# Crystals that contain sulfur: effective hole mass and band gap

For this comparison I took 11 crystals that contain sulfur and calculated their effective hole mass and band gap with SCAN, using VASP. The atomic positions and cells had been relaxed with r2SCAN before I ran these calculations. No calculation lies behind the mean atomic mass. The formula fixes it.

```
crystal	structure	mean atomic mass (u)	hole mass (mₑ)	band gap (eV)
ZnHgSeS	P3m1	94	0.2	0.5
Zn7Te5SeS	Cm	86	0.2	1.3
Cd2SeS	Cm	84	0.3	1.2
Cd2Ag4GeSnS8	Pm	69	0.4	0.8
Mg5Te4S	I-4m2	66	0.5	2.7
LaScB2S6	R-3	40	0.7	2.3
HfSnS4	Imma	71	0.7	0.7
KSbS2	C2/c	56	0.9	1.7
TaSN	C2/m	76	1.1	1.3
ZrSi4Sn3S2O14	Pm	35	1.3	1.8
ZrSi2SnSO7	Cm	34	1.4	2.2
```

Averaging the effective hole mass gives 0.2 mₑ for the 3 crystals that contain selenium and 0.9 mₑ for all the others. The mean atomic mass and the effective hole mass largely move against each other: the higher the one, the smaller the other, as a rule. The rule does not hold for TaSN compared with Mg5Te4S. Its mean atomic mass is higher (76 u versus 66 u), but its effective hole mass is larger (1.1 mₑ versus 0.5 mₑ).